Below are 15 crystals of four elements with their Young's modulus and refractive index. All values are calculated: PBEsol, run in the unnamed code.

```
crystal,structure,Young's modulus (GPa),long-wavelength refractive index
K2MgZnF6,Fm-3m,103,1.5
NaH3SeO5,Cc,30,1.6
TiSi2GeO8,C2,37,1.6
Mg2ZnC3N6,C2/m,76,2.0
WMoSn2O10,Pm,29,2.0
Sc2GeSnO7,Cm,120,2.0
BaSr3CaO5,Cm,133,2.0
Na2Al2SeS3,C2,30,2.1
Ba2CuAgO3,Cm,46,2.2
MgZn4S4O,Imm2,87,2.4
AlGaAg2O4,P-3m1,151,2.5
Mg2Zn2CdSe5,Imm2,51,2.5
GaIn3Te2S4,Cm,30,2.5
Mg2Zn2CdTe5,I-4m2,42,2.7
Al4CdAs4S,R3m,89,3.0
```

The refractive index is highest for Al4CdAs4S, with 3.0, and lowest for K2MgZnF6, with 1.5. There is no obvious link between the refractive index and the Young's modulus in these data. Mean refractive index: 2.7 for the 3 crystals that contain cadmium, 2.0 for the rest.